# How crystals of space group Pnma that contain oxygen differ in density, band gap and volume per atom

None of the values below were measured. The density, band gap and volume per atom of these 7 crystals of space group Pnma that contain oxygen were calculated with PBEsol in the unnamed code.

| crystal | density (g/cm³) | band gap (eV) | volume per atom (Å³) |
|---|---|---|---|
| CaVO3 | 4.4 | 0.00 | 10.4 |
| GaInO3 | 7.3 | 1.77 | 10.6 |
| MnInO3 | 6.8 | 0.00 | 10.6 |
| ScTa3O9 | 8.5 | 2.72 | 11.0 |
| YTa3O9 | 8.6 | 2.80 | 11.5 |
| In2O3 | 7.8 | 0.34 | 11.9 |
| LaTa3O9 | 8.7 | 2.82 | 12.1 |

As a rule, band gap and density rise together in this table. Not every pair fits. With a band gap of 1.77 eV, GaInO3 is ahead of In2O3 at 0.34 eV, but its density of 7.3 g/cm³ is lower than the 7.8 g/cm³ of In2O3. Consider ScTa3O9 2.72 eV, YTa3O9 2.80 eV, LaTa3O9 2.82 eV. Each step replaces one element by the one below it in the periodic table, and each step raises the band gap. Among the 3 crystals that contain tantalum, the mean band gap is 2.78 eV. For all the others it is 0.53 eV.